The Fermi velocities of 18 crystals of space group R-3m were computed with rSCAN in VASP. The table collects the results. Structural relaxation had been done with PBE before these calculations. Unlike the other columns, the mean atomic mass comes from the formula, not from the calculations.

```
crystal	mean Fermi velocity (×10⁵ m/s)	mean atomic mass (u)
Ti2N	3.03	37
FeNi	3.60	57
CoCu	5.28	61
TiTaB2	7.13	63
TaNbB2	6.13	74
TaMoB2	5.34	75
CoAg	5.36	83
Cd2AsCl	5.23	84
Cd2SbCl	6.87	96
Hf2CN	9.30	96
HfTaC2	7.80	96
HfWC2	6.34	97
TaWB2	5.23	97
TaWC2	7.37	97
CoPtSe2	3.15	103
Cd2BiCl	7.13	117
ScAlBi2	5.18	122
HgPbTe2	5.98	166
```

The Fermi velocity shows no clear trend with the mean atomic mass. Going down the group, the Fermi velocity grows step by step: Cd2AsCl 5.23 ×10⁵ m/s, Cd2SbCl 6.87 ×10⁵ m/s, Cd2BiCl 7.13 ×10⁵ m/s.